Films with (001) faces that contain silver: work function and surface energy

Here we compare 16 films with (001) faces that contain silver by their work function and surface energy. Every value comes from a PBE calculation in Quantum ESPRESSO 7.5.

\begin{tabular}{lrrrr}
\hline
crystal & crystal structure & film & work function (eV) & surface energy (J/m²) \\
\hline
AgAu4(001) & Immm & 22.1 Å & 4.93 & 0.9 \\
AlAg(001) & I4\_1/amd & 12.5 Å & 4.51 & 1.0 \\
ScAg2(001) & I4/mmm & 13.5 Å & 4.41 & 1.3 \\
Ag3Sn(001) & Pmmn & 10.5 Å & 4.35 & 0.6 \\
CuAgSn(001) & I4/mmm & 12.8 Å & 4.29 & 0.4 \\
Ag(001) & fcc & 10.4 Å & 4.21 & 0.8 \\
CdAg2(001) & Immm & 4.5 Å & 4.15 & 0.8 \\
Al3Ag(001) & P2/c & 12.1 Å & 4.07 & 0.8 \\
Mg2Ag5(001) & C2/m & 13.2 Å & 4.07 & 1.0 \\
Ca2Ag7(001) & Cmcm & 7.1 Å & 4.00 & 0.7 \\
Ti2Ag(001) & I4/mmm & 12.1 Å & 3.90 & 2.8 \\
Zr2Ag(001) & I4/mmm & 18.2 Å & 3.72 & 2.3 \\
SrAg2Hg(001) & Cmcm & 7.5 Å & 3.61 & 0.6 \\
BaAgO2(001) & Cmcm & 6.6 Å & 3.59 & 0.6 \\
LiAg(001) & I4\_1/amd & 9.1 Å & 3.32 & 0.7 \\
Li2Ag5(001) & C2/m & 8.6 Å & 3.05 & 0.7 \\
\hline
\end{tabular}

Knowing the surface energy of a crystal here tells us little about its work function.